### Results for crystals that contain magnesium: minimum direct gap and longitudinal speed of sound

We calculate the minimum direct gap and longitudinal speed of sound of 11 crystals that contain magnesium with optB88-vdW, using SIESTA 5.4.2, and collect the values in the table below.

```
crystal,minimum direct gap (eV),longitudinal speed of sound (km/s)
Mg3ZnO4 (P4/mmm),3.42,8.351
Mg3ZnO4 (Pm-3m),3.28,8.328
Mg4Se3S (Pm-3m),2.06,5.778
Mg4SiPbO8 (F-43m),1.48,6.765
Mg2Si (antifluorite),1.90,7.898
Mg4SiSnO8 (F-43m),2.91,7.915
Mg3ZnO4 (R-3m),3.34,8.175
Mg3Se2S (I-4m2),2.83,5.123
Mg5TeSe2S2 (I-4m2),2.18,4.763
Mg2Ge (antifluorite),1.03,6.010
Mg3ZnO4 (Cmmm),3.37,8.267
```

The highest longitudinal speed of sound belongs to Mg3ZnO4 (P4/mmm) (8.351 km/s), the lowest to Mg5TeSe2S2 (4.763 km/s). In general, the minimum direct gap rises with the longitudinal speed of sound, although not in every case. The tendency does not hold between Mg4SiPbO8 and Mg3Se2S: the longitudinal speed of sound is 6.765 km/s for Mg4SiPbO8 and 5.123 km/s for Mg3Se2S, but the minimum direct gap is 1.48 eV for Mg4SiPbO8 and 2.83 eV for Mg3Se2S, so Mg4SiPbO8 has the smaller minimum direct gap. Mg2Si and Mg4SiSnO8 have nearly the same longitudinal speed of sound (7.898 km/s and 7.915 km/s) but clearly different values of the minimum direct gap (1.90 eV and 2.91 eV). Among the 3 crystals that contain sulfur, the mean longitudinal speed of sound is 5.221 km/s, against 7.714 km/s for all other entries.